For 14 sulfur vacancies I calculated outward shift of the neighbours, defect formation energy and maximum shift of a host atom with PBE+D3(BJ). The runs were done in VASP, and the results are in the table.

| crystal | crystal structure | defect | mean outward shift of neighbours (Å) | defect formation energy (eV) | max. shift of a host atom (Å) |
|---|---|---|---|---|---|
| Hf3SeS5 | P31m | S vacancy (site 1 of 2), cell of 26 atoms | 0.311 | 3.96 | 0.31 |
| Nb3WSeS7 | P3m1 | S vacancy (site 6 of 7), cell of 35 atoms | 0.015 | 3.87 | 0.08 |
| TaWSeS3 | P3m1 | S vacancy (site 1 of 3), cell of 23 atoms | -0.043 | 3.81 | 0.05 |
| ZrHf2TiS8 | P2/m | S vacancy (next to 2 Hf and 1 Ti), cell of 23 atoms | 0.101 | 3.66 | 0.15 |
| NbW3S8 | Pmm2 | S vacancy (site 1 of 4), cell of 23 atoms | -0.037 | 3.66 | 0.05 |
| TaWSe2S2 | P3m1 | S vacancy (next to 3 Ta), cell of 23 atoms | -0.083 | 3.42 | 0.11 |
| WMo3S8 | Pmm2 | S vacancy (site 3 of 4), cell of 23 atoms | -0.031 | 3.36 | 0.04 |
| NbWTe2S2 | P-6m2 | S vacancy, cell of 23 atoms | 0.153 | 3.14 | 0.43 |
| Ta3NbS8 | Imm2 | S vacancy (site 4 of 4), cell of 23 atoms | 0.174 | 2.84 | 0.40 |
| Ta2PdS6 | C2/m | S vacancy (site 2 of 3), cell of 26 atoms | 0.079 | 2.80 | 0.17 |
| PtSeS | P3m1 | S vacancy, cell of 26 atoms | 0.034 | 2.22 | 0.14 |
| PtSnSe2S2 | P3m1 | S vacancy (next to 3 Pt), cell of 23 atoms | 0.075 | 2.17 | 0.13 |
| MoS2 | P6_3/mmc | S vacancy, +1% biaxial strain in the (0001) plane, cell of 23 atoms | -0.024 | 1.91 | 0.04 |
| ZrSnSe2S2 | Pm | S vacancy (next to 1 Sn and 2 Zr), cell of 23 atoms | 0.371 | 1.85 | 0.49 |

Maximum shift of a host atom tends to follow outward shift of the neighbours: the entries with a larger outward shift of the neighbours mostly show a larger maximum shift of a host atom. The S vacancy in MoS2 goes against this: its outward shift of the neighbours is larger than that of the S vacancy in TaWSe2S2 (-0.024 Å against -0.083 Å), yet its maximum shift of a host atom is smaller (0.04 Å against 0.11 Å). The energies are for neutral defects, and atoms added or removed are exchanged with the pure elements.